We used GPAW with PBEsol to calculate the density, volume per atom and formation energy of 7 crystals that contain aluminium. The table shows the values. Mean atomic masses are taken from the formulas, not from the calculations.

```
crystal      structure  mean atomic mass (u)  density (g/cm³)  volume per atom (Å³)  formation energy (eV/atom)
YAl8Co4         I4/mmm                    42            4.947                13.956                     -0.5298
YAlN2             Pmmn                    36            5.221                11.441                     -1.3850
Ti3Ta2Al11        P4mm                    50            5.315                15.667                     -0.3567
SrNbAl2O6        I-42m                    33            5.482                10.011                     -2.7131
AlCo              R-3m                    43            5.933                12.023                     -0.2384
Al6Ni2PtRh3       P4mm                    65            8.348                12.980                     -0.8969
V2AlRe         Heusler                    79            9.570                13.667                     -0.1883
```

There is a tendency for the mean atomic mass to increase with the density. Compare SrNbAl2O6 and YAl8Co4. The density is 5.482 g/cm³ for SrNbAl2O6 and 4.947 g/cm³ for YAl8Co4. The mean atomic mass of SrNbAl2O6, 33 u, is nevertheless lower than that of YAl8Co4, 42 u. The lower density of YAl8Co4 relative to SrNbAl2O6 comes from the room its atoms take up. Its volume per atom is 13.956 Å³, compared with 10.011 Å³ for SrNbAl2O6. This outweighs the higher mean atomic mass of YAl8Co4. Of all entries, V2AlRe has the highest density (9.570 g/cm³). YAl8Co4 has the lowest (4.947 g/cm³).